### Table of distance to the site's neighbours, substitution energy and change in volume per atom for oxygen-doped crystals that contain nitrogen

The table lists the distance to the site's neighbours, substitution energy and change in volume per atom of 14 oxygen-doped crystals that contain nitrogen, calculated with PBEsol in the unnamed plane-wave code.

| crystal | crystal structure | defect | mean distance to neighbours (Å) | substitution energy (eV) | change in volume (%) |
|---|---|---|---|---|---|
| AlGa5P3N3 | P3m1 | O-doped, cell of 36 atoms | 2.2069 | -1.705 | 2.188 |
| GaIn2AsN2 | Imm2 | O-doped, cell of 30 atoms | 2.3486 | -2.437 | 1.958 |
| Al4GaInN6 | Cm | O-doped, cell of 48 atoms | 2.0078 | -0.747 | 0.791 |
| TaNbN2 | P-6m2 | O-doped, cell of 48 atoms | 2.2329 | -0.490 | 0.198 |
| VMoN2 | P-3m1 | O-doped, cell of 36 atoms | 2.1660 | -1.140 | 0.193 |
| Ta3CN2 | Cm | O-doped, cell of 36 atoms | 2.2566 | -1.469 | 0.097 |
| V3GeN | Cmcm | O-doped, cell of 30 atoms | 2.0099 | -0.671 | 0.035 |
| ZrHfN | Pmn2_1 | O-doped, cell of 24 atoms | 2.2537 | -1.439 | -0.011 |
| Zr2CN | Pmmm | O-doped, +3% biaxial strain in the (100) plane, cell of 32 atoms | 2.4123 | -1.756 | -0.074 |
| WN | wurtzite | O-doped, cell of 36 atoms | 2.1023 | -1.732 | -0.094 |
| Sc3InN4 | P4/mmm | O-doped, cell of 32 atoms | 2.3009 | -2.806 | -0.199 |
| Sc4AlN5 | I4/m | O-doped, cell of 30 atoms | 2.2528 | -3.115 | -0.329 |
| TiMoN | Imma | O-doped, cell of 30 atoms | 2.1268 | -1.261 | -0.502 |
| Y3AlN4 | R-3m | O-doped, cell of 32 atoms | 2.4118 | -3.215 | -0.584 |

O-doped Zr2CN has the largest distance to the site's neighbours, 2.4123 Å, and O-doped Al4GaInN6 the smallest, 2.0078 Å. In most cases, the crystals with the larger distance to the site's neighbours have the lower substitution energy. O-doped TaNbN2 and O-doped WN run against this: O-doped TaNbN2 has the larger distance to the site's neighbours (2.2329 Å against 2.1023 Å), yet its substitution energy is higher (-0.490 eV against -1.732 eV). O-doped Ta3CN2 and O-doped Sc4AlN5 have nearly the same distance to the site's neighbours, 2.2566 Å and 2.2528 Å, but clearly different substitution energies, -1.469 eV and -3.115 eV.

The defects are neutral, and their energies refer to atoms exchanged with the pure elements.